## Crystals of two elements compared by effective hole masses

Below are effective hole masses of 11 crystals of two elements. None of the values is measured. They were computed in Quantum ESPRESSO with LDA. Before these calculations, each structure was relaxed with PBE+D3(BJ). The mean atomic mass column needs no calculation. The formula alone fixes it.

| crystal | structure | hole mass (mₑ) | mean atomic mass (u) |
|---|---|---|---|
| SiS2 | Ibam | 1.448 | 31 |
| MoS2 | P6_3/mmc | 0.699 | 53 |
| GaSe | P6_3/mmc | 0.169 | 74 |
| GaSe | P-6m2 | 0.157 | 74 |
| HfS2 | CdI2 type | 0.647 | 81 |
| WS2 | P6_3/mmc | 0.630 | 83 |
| MoSe2 | P6_3/mmc | 0.905 | 85 |
| AsI3 | R-3 | 0.900 | 114 |
| SbI3 | R-3 | 1.040 | 126 |
| AuBr | P4_2/ncm | 0.651 | 138 |
| AuI | P4_2/ncm | 0.467 | 162 |

Knowing the effective hole mass of a crystal here says little about its mean atomic mass. Mean effective hole mass: 0.410 mₑ for the 3 crystals that contain selenium, 0.810 mₑ for all others.